Table of band gap and electron affinity for films that contain aluminium

The table lists the band gap and electron affinity of 7 films that contain aluminium, calculated with rev-vdW-DF2 in VASP. All structures had been relaxed beforehand with PBEsol.

| crystal | crystal structure | film | band gap (eV) | electron affinity (eV) |
|---|---|---|---|---|
| Al4C3(11-20) | R-3m | 8.3 Å | 0.97 | 4.00 |
| Al2O3(0001) | R-3c | 4.3 Å | 3.20 | 2.60 |
| AlInSbP(11-20) | R3m | 10.5 Å | 0.33 | 4.53 |
| Al4AsP3(010) | Cm | 9.8 Å | 0.94 | 4.83 |
| AlInO3(11-20) | R3c | 10.3 Å | 1.85 | 5.01 |
| LiAlS2(11-20) | P3m1 | 11.3 Å | 2.41 | 3.79 |
| GaAlN2(11-20) | P3m1 | 9.4 Å | 2.27 | 3.77 |

Crystals with a larger electron affinity mostly have a smaller band gap. The tendency does not hold for AlInO3(11-20) and AlInSbP(11-20). Although AlInO3(11-20) has a larger electron affinity (5.01 eV against 4.53 eV), its band gap of 1.85 eV is larger than the 0.33 eV of AlInSbP(11-20). Of all entries, AlInO3(11-20) has the largest electron affinity (5.01 eV) and Al2O3(0001) the smallest electron affinity (2.60 eV).